Results for crystals that contain silicon: volume per atom and density

Here are 14 crystals that contain silicon with their volume per atom and density, calculated with PBE using VASP. The mean atomic mass in the table is not a calculated result. It follows directly from the formula.

| crystal | structure | volume per atom (Å³) | mean atomic mass (u) | density (g/cm³) |
|---|---|---|---|---|
| Si4C | P-62m | 19.13 | 24.87 | 2.16 |
| Hf3Si2N | P4mm | 16.89 | 100.94 | 9.92 |
| SiB6 | Pm-3m | 10.07 | 13.28 | 2.19 |
| CaSi3N2 | P6/mmm | 12.60 | 25.39 | 3.35 |
| MoSi7 | C2 | 15.52 | 36.57 | 3.91 |
| Si3Bi2TeSe2 | P1 | 26.27 | 98.47 | 6.22 |
| Ag2SiAs2 | P6/mmm | 29.22 | 78.73 | 4.47 |
| SiC | I-43d | 10.34 | 20.05 | 3.22 |
| LiMgZn3Cu4Si3 | P1 | 14.47 | 47.15 | 5.41 |
| SiO2 | P4_2/mnm | 8.04 | 20.03 | 4.14 |
| BeSiSb2 | P-4m2 | 25.37 | 70.15 | 4.59 |
| TaSi2 | P4/mmm | 18.22 | 79.04 | 7.20 |
| RbZr2Si3 | P6/mmm | 37.03 | 58.70 | 2.63 |
| BaSi2 | CdI2 type | 25.64 | 64.50 | 4.18 |

Looking at volume per atom, RbZr2Si3 comes out highest at 37.03 Å³ and SiO2 lowest at 8.04 Å³. There is a tendency for a higher mean atomic mass to come with a larger volume per atom. Hf3Si2N doesn't follow this. Its mean atomic mass is higher than that of RbZr2Si3 (100.94 u against 58.70 u), yet its volume per atom, 16.89 Å³, is smaller than the 37.03 Å³ of RbZr2Si3. Another case is LiMgZn3Cu4Si3, which has a higher mean atomic mass than Si4C (47.15 u vs. 24.87 u) and still ends up with a smaller volume per atom: 14.47 Å³, compared with 19.13 Å³ for Si4C.